We calculated the Fermi velocity and density of states near the Fermi level of 14 crystals of space group P4/mmm. The method was LDA (VWN). The calculations ran in FLEUR. The structures used here come from an earlier relaxation with PBEsol. Unlike the other values, the mean atomic mass is fixed by the formula.

```
crystal  mean atomic mass (u)  mean Fermi velocity (×10⁵ m/s)  DOS within 0.2 eV of the Fermi level (states/eV per atom)
NbW3                      161                             8.1                                                      0.385
CoPt                      127                             3.8                                                      1.148
Al2PtIr                   110                             5.4                                                      0.394
PdRu                      104                             4.1                                                      1.476
HfWCN                      97                             6.4                                                      0.491
VZn2Au                     95                             3.9                                                      0.607
LiLaAg2                    90                             5.2                                                      0.649
FePd                       81                             4.5                                                      0.649
NbCo2Ni                    67                             2.3                                                      0.787
TiNb2Al                    65                             2.7                                                      1.014
Al2CoRu                    53                             4.0                                                      0.550
ZrNbN2                     53                             8.8                                                      0.422
CoSi                       44                             3.1                                                      0.768
TiNbCN                     42                             7.2                                                      0.378
```

ZrNbN2 has the highest Fermi velocity, with 8.8 ×10⁵ m/s. NbCo2Ni has the lowest, with 2.3 ×10⁵ m/s. Compare the Fermi velocity with the density of states near the Fermi level. Where the Fermi velocity is higher, the density of states near the Fermi level tends to be lower. Compare PdRu with CoSi. PdRu has a Fermi velocity of 4.1 ×10⁵ m/s, CoSi one of 3.1 ×10⁵ m/s. Still, PdRu has a higher density of states near the Fermi level, with 1.476 states/eV per atom against 0.768 states/eV per atom. LiLaAg2 and Al2CoRu also depart from the tendency: LiLaAg2 has the higher Fermi velocity (5.2 ×10⁵ m/s against 4.0 ×10⁵ m/s), yet its density of states near the Fermi level is higher (0.649 states/eV per atom against 0.550 states/eV per atom). Averaged over the 3 crystals that contain nitrogen, the Fermi velocity is 7.5 ×10⁵ m/s. Averaged over the others, it is 4.3 ×10⁵ m/s.